# Point defects in crystals that contain germanium: calculated change in volume per atom, maximum gap near the Fermi level and distance to the site's neighbours

This table collects the change in volume per atom, maximum gap near the Fermi level and distance to the site's neighbours of 14 point defects in crystals that contain germanium. Each value was calculated in GPAW with PBEsol.

```
crystal,crystal structure,defect,change in volume (%),max. gap near the Fermi level (eV),mean distance to neighbours (Å)
GeSnSe4,I-4,20% Al,-4.10,1.1,2.41
Ge3N4,Fd-3m,"Si-doped, cell of 28 atoms",-1.45,2.0,1.82
Si6GeC5,R3,"P-doped, cell of 48 atoms",-0.84,1.4,2.20
GeSeS,I2_12_12_1,"Si-doped, cell of 36 atoms",-0.44,1.6,2.22
SiGe,R-3m,"As-doped, cell of 28 atoms",-0.15,0.4,2.46
Ge2TeSe,Cm,"11.1% Bi, −1% biaxial strain in the (010) plane",0.01,0.2,2.94
ZrPtGe,half-Heusler,"Ir-doped, cell of 24 atoms",0.02,1.2,2.63
HfGeO4,Pmn2_1,"Ta-doped, cell of 24 atoms",0.25,1.7,2.01
Si3Ge2,Cm,"Al-doped, cell of 30 atoms",0.78,0.4,2.44
SiGe3,R3m,"Al-doped, cell of 28 atoms",0.79,0.2,2.47
HfSi4GeN8,F-43m,6.25% O,0.94,2.9,1.97
Si3Ge3N8,Cc,"O-doped, cell of 28 atoms",1.36,2.1,1.90
Si3Ge5,Cm,"Sb-doped, cell of 32 atoms",1.76,0.4,2.64
SiGeN2O,Cc,"Br-doped, cell of 30 atoms",3.32,2.4,2.50
```

A crystal with a larger distance to the site's neighbours usually has a smaller maximum gap near the Fermi level, with some exceptions. One counterexample is Br-doped SiGeN2O, whose distance to the site's neighbours of 2.50 Å is larger than that of P-doped Si6GeC5 (2.20 Å). Its maximum gap near the Fermi level of 2.4 eV is nevertheless larger than the 1.4 eV found for P-doped Si6GeC5.

With a distance to the site's neighbours of 2.47 Å for Al-doped SiGe3 and 2.50 Å for Br-doped SiGeN2O, the two crystals are almost equal in this respect. Their maximum gap near the Fermi level, however, is 0.2 eV and 2.4 eV. Averaged over the 4 crystals that contain nitrogen, the maximum gap near the Fermi level is 2.4 eV. For the remaining crystals the mean is 0.9 eV.